Log entry: maximum atomic spin moment and maximum gap near the Fermi level of point defects in crystals that contain oxygen

Calculated values, optB88-vdW in VASP: maximum atomic spin moment and maximum gap near the Fermi level for 10 point defects in crystals that contain oxygen, one row per crystal. The crystal structures had been relaxed with PBEsol before these calculations.

```
crystal    crystal structure                                                                       defect  max. spin moment of an atom (μB)  max. gap near the Fermi level (eV)
SiO2                    P2_1                                   Si vacancy (site 1 of 2), cell of 35 atoms                              0.77                                3.59
Ca3SiO5                  R3m                                                    N-doped, cell of 27 atoms                              0.42                                3.34
Mg2SiGeO6                 R3                                                 Ge vacancy, cell of 39 atoms                              0.47                                3.95
YAsO4               I4_1/amd                                             Y interstitial, cell of 37 atoms                              0.13                                0.93
SrAu2O4               I4_1/a                                                 Au vacancy, cell of 27 atoms                              0.40                                1.26
LiTaO3                   R3c                                                   Rh-doped, cell of 40 atoms                              1.51                                0.99
ZnBe3O4                I-42m        Zn vacancy, +0.5% biaxial strain in the (001) plane, cell of 39 atoms                              0.30                                4.44
ScInCu2O4              P-3m1  Cu-on-In antisite, −1% biaxial strain in the (0001) plane, cell of 32 atoms                              0.74                                0.76
MgZnO2                  P3m1                                                 Zn vacancy, cell of 35 atoms                              0.23                                2.12
GeO2                  P3_221                                                                     11.1% Al                              0.20                                3.09
```

The maximum gap near the Fermi level does not follow the maximum atomic spin moment in any obvious way here. Taking only the 3 crystals that contain silicon, I get a mean maximum gap near the Fermi level of 3.63 eV. The others give 1.94 eV.